Longitudinal speed of sound and Poisson's ratio of crystals of space group Pm

Below are the longitudinal speed of sound and Poisson's ratio of 12 crystals of space group Pm. They were calculated with PET-MAD-S 1.6. The program was UPET. The formula of each crystal gives its mean atomic mass. No calculation is involved in that value.

| crystal | longitudinal speed of sound (km/s) | Poisson's ratio | mean atomic mass (u) |
|---|---|---|---|
| Pd4SiGe3 | 4.702 | 0.319 | 84 |
| GaIn3Tl4C6 | 3.835 | 0.315 | 93 |
| NbW2CN2 | 6.202 | 0.294 | 83 |
| CdSn2Pb3S6 | 3.309 | 0.292 | 97 |
| Ba7CaPb16 | 2.189 | 0.275 | 180 |
| PdPtIr2Si4 | 5.255 | 0.262 | 100 |
| NbV2CN2 | 8.602 | 0.259 | 39 |
| YScAlInN4 | 7.617 | 0.258 | 41 |
| Si5Ge5SnC | 5.766 | 0.255 | 53 |
| Y2Sc3Al2InN8 | 8.018 | 0.244 | 37 |
| ZrHfTi2Si2Ge2 | 5.741 | 0.239 | 71 |
| Si3CN4 | 9.683 | 0.200 | 19 |

Among these crystals, the longitudinal speed of sound is highest for Si3CN4 (9.683 km/s). It is lowest for Ba7CaPb16 (2.189 km/s). The table shows a tendency. The mean atomic mass mostly falls as the longitudinal speed of sound grows. PdPtIr2Si4 and GaIn3Tl4C6 form an exception. PdPtIr2Si4 has the higher longitudinal speed of sound of the two, with 5.255 km/s against 3.835 km/s. Its mean atomic mass, however, is higher, with 100 u against 93 u.